Calculated density and mean nearest-neighbour distance for 14 crystals that contain lead follow. Method: vdW-DF-cx, program: SIESTA. The mass column is derived from the formula alone.

\begin{tabular}{lrrrr}
\hline
crystal & structure & density (g/cm³) & mean atomic mass (u) & mean nearest-neighbour distance (Å) \\
\hline
ZrTiPb2O6 & R3m & 8.1 & 64.9 & 2.10 \\
PbZrO3 & Amm2 & 7.9 & 69.3 & 2.13 \\
SiSnPbC & Pmm2 & 6.7 & 91.5 & 2.22 \\
RuPbS4 & Cmmm & 5.4 & 72.8 & 2.41 \\
CsPbF3 & I4/mcm & 5.9 & 79.4 & 2.58 \\
PbO & rock salt & 10.4 & 111.6 & 2.61 \\
Al4SiPb & R3m & 4.5 & 57.2 & 2.69 \\
SiSn3Pb & R3m & 5.8 & 118.3 & 2.75 \\
IrPb & NiAs type & 15.6 & 199.7 & 2.79 \\
CaPbPI & Pmm2 & 4.2 & 101.3 & 2.82 \\
LiZrPb2 & P4/nmm & 9.4 & 128.1 & 2.95 \\
PbS & rock salt & 7.5 & 119.6 & 2.98 \\
PbSe & rock salt & 8.1 & 143.1 & 3.09 \\
PbTe & rock salt & 8.1 & 167.4 & 3.25 \\
\hline
\end{tabular}

Mean nearest-neighbour distance is largest for PbTe, at 3.25 Å, and smallest for ZrTiPb2O6, at 2.10 Å. Crystals with a higher mean atomic mass mostly have a larger mean nearest-neighbour distance as well. SiSnPbC and Al4SiPb break the pattern. Mean atomic mass: 91.5 u for SiSnPbC, 57.2 u for Al4SiPb. Mean nearest-neighbour distance: 2.22 Å for SiSnPbC, 2.69 Å for Al4SiPb, so the mean nearest-neighbour distance of SiSnPbC is smaller. Mean nearest-neighbour distance climbs steadily along the series PbO 2.61 Å, PbS 2.98 Å, PbSe 3.09 Å, PbTe 3.25 Å.